## Calculated shear modulus, elastic constant C12 and lattice parameter a for crystals with the cubic Laves structure

For 9 crystals with the cubic Laves structure we calculated the shear modulus, elastic constant C12 and lattice parameter a with r2SCAN, using GPAW, and the results are collected in the table below.

```
crystal  shear modulus (GPa)  C12 (GPa)  a (Å)
Au2Bi                     22       98.6   8.06
SrPt2                     54       98.7   7.84
BaPt2                     41       88.7   8.03
ZrZn2                     61       72.9   7.34
LaPt2                     61      120.8   7.84
NaPt2                     71       95.9   7.52
YPt2                      77      133.9   7.66
HfAl2                    106       52.2   7.44
LaAl2                     49       32.3   8.13
```

As a rule, though not in every case, the crystals with a higher shear modulus are those with a smaller lattice parameter a. YPt2 and ZrZn2 go against this tendency: with a shear modulus of 77 GPa, YPt2 exceeds ZrZn2 (61 GPa) in this respect, yet its lattice parameter a, 7.66 Å, is larger than that of ZrZn2, 7.34 Å. At one end of the range sits HfAl2, whose shear modulus is 106 GPa, and at the other end sits Au2Bi, with 22 GPa.